Each row of the table corresponds to one of 16 point defects in crystals that contain bismuth and gives its distance to the site's neighbours and change in volume per atom. The values were calculated with LDA using VASP.

```
crystal	crystal structure	defect	mean distance to neighbours (Å)	change in volume (%)
Sr4Bi3	I-43d	16.7% Ge	3.3739	-2.28
GaInBi2	P-4m2	12.5% Sn	3.2576	1.12
Ba2AgAuBi2	P-6m2	Pb-doped, cell of 24 atoms	3.0112	2.40
Ag3Bi	Cu3Au type	Pb-doped, cell of 32 atoms	2.9778	-0.45
CdGeBi2	P-4m2	6.25% Sn	2.9745	-0.61
Li3Bi	P6_3/mmc	Se-doped, cell of 24 atoms	2.8946	-2.83
YPtBi	half-Heusler	25% Cu	2.8301	-0.95
Pb2Bi2Te5	P-3m1	12.5% Ga	2.7665	-1.86
InIrBi	half-Heusler	Sb-doped, cell of 24 atoms	2.7045	-0.74
MnBi	NiAs type	12.5% Sb	2.6550	-1.86
Al2BiSb	R3m	Sn-doped, cell of 28 atoms	2.6231	0.05
CuBiSeO	P4/nmm	P-doped, cell of 32 atoms	2.5518	4.86
AlGaBiSb	R3m	Si-doped, cell of 28 atoms	2.4201	-2.65
LaScAlBiO6	R3	Sn-doped, cell of 40 atoms	2.0454	2.17
Li2NbBiO6	R3	Ti-doped, cell of 40 atoms	1.9646	-2.49
SnPbBi2O6	R3	Ge-doped, cell of 40 atoms	1.9220	-0.29
```

There is no evident connection between the change in volume per atom and the distance to the site's neighbours of the crystals listed here. Splitting the table into the 4 crystals that contain oxygen and all others gives mean changes in volume per atom of 1.06 % and −0.89 %, respectively.